Calculated maximum shift of a host atom, defect formation energy, outward shift of the neighbours and maximum gap near the Fermi level: titanium vacancies

The table below collects the maximum shift of a host atom, defect formation energy, outward shift of the neighbours and maximum gap near the Fermi level for 10 titanium vacancies, computed with r2SCAN in the unnamed code.

| crystal | crystal structure | defect | max. shift of a host atom (Å) | defect formation energy (eV) | mean outward shift of neighbours (Å) | max. gap near the Fermi level (eV) |
|---|---|---|---|---|---|---|
| Ti2AlNi2P | R3m | Ti vacancy (10-fold site), cell of 23 atoms | 0.329 | 4.1 | −0.030 | 0.4 |
| TiS3 | – | Ti vacancy, sheet, cell of 31 atoms | 0.724 | 2.6 | 0.331 | 0.4 |
| TiPtGe | R3m | Ti vacancy, −0.5% biaxial strain in the (111) plane, cell of 23 atoms | 0.043 | 4.5 | 0.004 | 0.6 |
| TiSiC2 | Cm | Ti vacancy (site 5 of 5), cell of 39 atoms | 1.302 | 5.7 | 0.376 | 0.6 |
| Ti3PbO8 | Cmmm | Ti vacancy (site 1 of 2), cell of 23 atoms | 0.336 | 16.0 | 0.230 | 1.0 |
| BaSr2Ti3O9 | P-3m1 | Ti vacancy (site 1 of 2), cell of 29 atoms | 0.345 | 15.8 | 0.172 | 1.4 |
| TiO2 | C222_1 | Ti vacancy, cell of 35 atoms | 1.258 | 6.0 | −0.117 | 1.5 |
| ZrTi3O8 | Cmmm | Ti vacancy (site 2 of 2), cell of 23 atoms | 0.249 | 16.3 | 0.150 | 1.7 |
| HfTi3O8 | Immm | Ti vacancy (site 1 of 2), cell of 35 atoms | 0.585 | 14.9 | 0.304 | 2.0 |
| Zr2HfTiO8 | I-4 | Ti vacancy, cell of 47 atoms | 0.171 | 15.7 | 0.167 | 2.2 |

As a rough rule in this table, a larger maximum gap near the Fermi level goes along with a higher defect formation energy, with some exceptions. One exception is the Ti vacancy in HfTi3O8 against the Ti vacancy in Ti3PbO8: the Ti vacancy in HfTi3O8 has the larger maximum gap near the Fermi level (2.0 eV against 1.0 eV), yet its defect formation energy is lower, 14.9 eV against 16.0 eV. A further pair goes against the trend. Comparing the Ti vacancy in Zr2HfTiO8 with the Ti vacancy in ZrTi3O8, the maximum gap near the Fermi level is 2.2 eV against 1.7 eV, so the Ti vacancy in Zr2HfTiO8 has the larger maximum gap near the Fermi level, while its defect formation energy comes out lower: 15.7 eV against 16.3 eV. If we take just the 6 crystals that contain oxygen, their defect formation energy averages 14.1 eV, against 4.2 eV for the other crystals. Every defect is neutral. Its energy is for atoms exchanged with the pure elements.